Table: density of states near the Fermi level, distance to the site's neighbours and change in volume per atom for point defects in crystals that contain hafnium

For 9 point defects in crystals that contain hafnium I calculated the density of states near the Fermi level, distance to the site's neighbours and change in volume per atom with rev-vdW-DF2, using Quantum ESPRESSO, and the following table sets out the results.

| crystal | crystal structure | defect | DOS within 0.4 eV of the Fermi level (states/eV per atom) | mean distance to neighbours (Å) | change in volume (%) |
|---|---|---|---|---|---|
| HfTiTe2Se2 | Pm | Sb-doped, cell of 24 atoms | 0.402 | 2.88 | -0.83 |
| HfMoTeSe3 | P3m1 | Ta-doped, cell of 24 atoms | 0.522 | 2.61 | 0.83 |
| HfWTe3S | P3m1 | Ta-doped, cell of 24 atoms | 0.479 | 2.51 | -1.52 |
| HfTaTe4 | P2/m | 25% I | 0.619 | 2.92 | 2.78 |
| HfTaSe4 | P-3m1 | As-doped, cell of 24 atoms | 0.384 | 2.65 | -1.03 |
| ZrHf2TiSe8 | P-3m1 | 12.5% Bi | 0.293 | 3.16 | 1.86 |
| HfTe2 | CdI2 type | 25% Ta, −2.4% biaxial strain in the (0001) plane | 0.388 | 2.82 | -0.67 |
| HfPtSe4 | P-3m1 | 6.25% Sb | 0.310 | 2.65 | -0.09 |
| HfTeSe | P-6m2 | 25% Ta | 0.533 | 2.81 | -2.89 |

In this set, the distance to the site's neighbours and the density of states near the Fermi level appear to vary independently of each other. For HfTe2 with 25% Ta and HfTeSe with 25% Ta the distance to the site's neighbours is nearly the same, 2.82 Å and 2.81 Å, whereas the density of states near the Fermi level is clearly different, 0.388 states/eV per atom and 0.533 states/eV per atom.